This table brings together the band gap, volume per atom and density of 7 crystals that contain bismuth. The numbers come from calculations with HSE06 in the unnamed plane-wave code.

\begin{tabular}{lrrr}
\hline
crystal & band gap (eV) & volume per atom (Å³) & density (g/cm³) \\
\hline
LuAl2BiO6 (P4/mmm) & 4.27 & 10.141 & 8.74 \\
Bi2SeO6 (Ccce) & 3.58 & 13.874 & 7.89 \\
GaBiO3 (Pcca) & 3.15 & 14.020 & 7.74 \\
ScBiS2 (C2/c) & 0.00 & 24.616 & 5.36 \\
Li2In4Bi2Se3S (C2) & 0.00 & 29.344 & 5.47 \\
BaSrLi2Bi2 (P-3m1) & 1.01 & 31.256 & 5.82 \\
In4Bi3Sb (P-43m) & 0.00 & 37.527 & 6.68 \\
\hline
\end{tabular}

LuAl2BiO6 stands out with the highest density in the table (8.74 g/cm³), and ScBiS2 has the lowest density (5.36 g/cm³). The density and the band gap follow each other fairly well. A higher density usually means a larger band gap. An exception to this trend shows up with In4Bi3Sb and BaSrLi2Bi2. Although In4Bi3Sb has the higher density of the two (6.68 g/cm³ against 5.82 g/cm³), its band gap is smaller, at 0.00 eV against 1.01 eV.